# Calculated electron affinity, band gap and ionisation energy of sheets that contain selenium

We calculated the electron affinity, band gap and ionisation energy of 7 sheets that contain selenium with PBE0@PBE. The runs were done in GPAW 26.7.0. The table shows the results. The geometries used here were relaxed with another method, PBE+D3(BJ).

| crystal | form | electron affinity (eV) | band gap (eV) | ionisation energy (eV) |
|---|---|---|---|---|
| Ga3TeSe2 | single layer | 3.2 | 3.19 | 6.4 |
| ZrHfSeS3 | single layer | 4.5 | 2.39 | 6.8 |
| Bi4Se3S3 | single layer | 4.7 | 2.18 | 6.8 |
| Bi4Te2Se3S | single layer | 4.3 | 1.86 | 6.2 |
| Bi2TeSe2 | parallel, Se over Te | 4.4 | 1.70 | 6.1 |
| MoTeSe | 4 layers | 3.2 | 1.49 | 4.6 |
| Bi2Te2Se | 2 layers | 4.3 | 1.21 | 5.5 |

The band gap is largest for Ga3TeSe2 (3.19 eV) and smallest for Bi2Te2Se (1.21 eV). Crystals with a higher ionisation energy mostly have a larger band gap. Bi4Se3S3 is an exception. Its ionisation energy is higher than that of Ga3TeSe2 (6.8 eV against 6.4 eV). But its band gap is smaller: 2.18 eV against 3.19 eV. The mean band gap is 1.74 eV for the crystals that contain bismuth. There are 4 of them. The mean for all other crystals is 2.36 eV.